Point defects in crystals that contain silicon: maximum shift of a host atom and defect formation energy

The table lists maximum shift of a host atom and defect formation energy for 11 point defects in crystals that contain silicon, calculated with SevenNet-l3i5 in SevenNet.

| crystal | crystal structure | defect | max. shift of a host atom (Å) | defect formation energy (eV) |
|---|---|---|---|---|
| SiGe2Pb | P-4m2 | O interstitial, cell of 33 atoms | 0.62 | −2.1 |
| SiGe2Sn | R3m | O interstitial, cell of 33 atoms | 0.49 | −2.0 |
| MgCuSi | P-62m | Mg-on-Si antisite (next to 3 Cu and 6 Mg), cell of 27 atoms | 0.21 | 0.9 |
| Si | diamond | H interstitial, cell of 33 atoms | 0.41 | 0.9 |
| Si4Ge5Sn | R3m | Ge vacancy (site 2 of 5), cell of 29 atoms | 2.08 | 1.9 |
| Si3N4 | I-43d | O interstitial, cell of 57 atoms | 0.53 | 2.3 |
| Co2NiSi6 | P-3m1 | Si-on-Co antisite, cell of 36 atoms | 0.13 | 2.8 |
| Si7Ge2Sn | R3m | Ge vacancy (next to 4 Si), cell of 29 atoms | 0.32 | 2.8 |
| ZrTaIr2Si2 | Pmn2_1 | Zr vacancy, cell of 23 atoms | 0.17 | 3.1 |
| ZnSiN2 | R3m | Si-on-N antisite (next to 3 Si and 1 Zn), cell of 28 atoms | 0.41 | 4.3 |
| ZnSiO3 | C2/m | Si vacancy, cell of 29 atoms | 0.98 | 12.8 |

A plot of maximum shift of a host atom against defect formation energy for these crystals would show scatter rather than a trend. The Si vacancy in ZnSiO3 has the highest defect formation energy in the table (12.8 eV), and the O interstitial in SiGe2Pb has the lowest defect formation energy (−2.1 eV). Mean defect formation energy: 0.1 eV for the 4 crystals that contain germanium, 3.9 eV for the remaining ones.